We calculated the density, formation energy and lattice parameter a of 9 crystals with the Heusler structure with rev-vdW-DF2, using CP2K 2026.2. The results are collected in the table. We did not compute the mean atomic mass. It was obtained from the chemical formula.

| crystal | density (g/cm³) | mean atomic mass (u) | formation energy (eV/atom) | a (Å) |
|---|---|---|---|---|
| LiPt2Ge | 13.8 | 117 | −0.47 | 6.0934 |
| ZnIn2Ag | 7.7 | 101 | 0.10 | 7.0355 |
| LiPd2Sb | 8.6 | 85 | −0.49 | 6.4116 |
| LiPd2Sn | 8.6 | 85 | −0.53 | 6.3840 |
| Ru2SiAs | 9.2 | 76 | −0.13 | 6.0309 |
| Ru2SiGe | 9.4 | 76 | −0.28 | 5.9871 |
| LiPd2Ge | 8.6 | 73 | −0.54 | 6.0909 |
| LiMgPd2 | 6.9 | 61 | −0.58 | 6.1818 |
| Mg2ZnAg | 5.0 | 55 | −0.14 | 6.6331 |

The lattice parameter a and the density mostly moved in opposite directions: where the lattice parameter a was larger, the density was usually lower. Comparing LiPt2Ge with Ru2SiAs gave an exception. LiPt2Ge had a larger lattice parameter a, 6.0934 Å against 6.0309 Å, and still a density that was higher, 13.8 g/cm³ against 9.2 g/cm³. The 3 crystals that contain germanium had a mean lattice parameter a of 6.0571 Å, the others one of 6.4462 Å. Although their lattice parameters a were close, 6.0934 Å for LiPt2Ge and 6.0909 Å for LiPd2Ge, the density differed clearly: 13.8 g/cm³ against 8.6 g/cm³. The largest lattice parameter a in the table was found for ZnIn2Ag, at 7.0355 Å. The smallest lattice parameter a was that of Ru2SiGe, at 5.9871 Å.